**Electron affinity, ionisation energy and band gap of single layers**

The table lists the electron affinity, ionisation energy and band gap of 18 single layers, calculated with HSEsol in VASP. The crystal structures had been relaxed beforehand with a different method, PBEsol.

```
crystal	electron affinity (eV)	ionisation energy (eV)	band gap (eV)
RbI	1.4	6.411	4.97
AlClO	1.5	8.932	7.39
MgO	1.7	6.065	4.36
TlF	2.0	6.518	4.49
TlI	2.4	5.620	3.23
Ge4TeSe3	3.3	4.414	1.11
W3MoTe8	3.5	5.125	1.64
W3MoSe8	3.5	5.609	2.09
In2S3	3.9	6.512	2.65
PtTe2	4.0	5.143	1.13
Sb2Te2Se	4.3	5.202	0.90
PtS2	4.4	7.013	2.61
PtSnTeSeS2	4.6	5.445	0.81
HfS2	5.0	6.923	1.93
CdGeBr4Cl2	5.0	7.986	2.98
W3MoO8	5.2	7.127	1.90
Hf2TiS6	5.4	6.653	1.29
Ti3SnS8	6.1	6.527	0.42
```

Most crystals with a larger band gap show a smaller electron affinity. The tendency does not hold for CdGeBr4Cl2 and Ge4TeSe3. Although CdGeBr4Cl2 has a larger band gap, 2.98 eV against 1.11 eV, its electron affinity of 5.0 eV is larger than the 3.3 eV of Ge4TeSe3. The 3 crystals that contain oxygen have a mean band gap of 4.55 eV. The others have a mean band gap of 2.15 eV.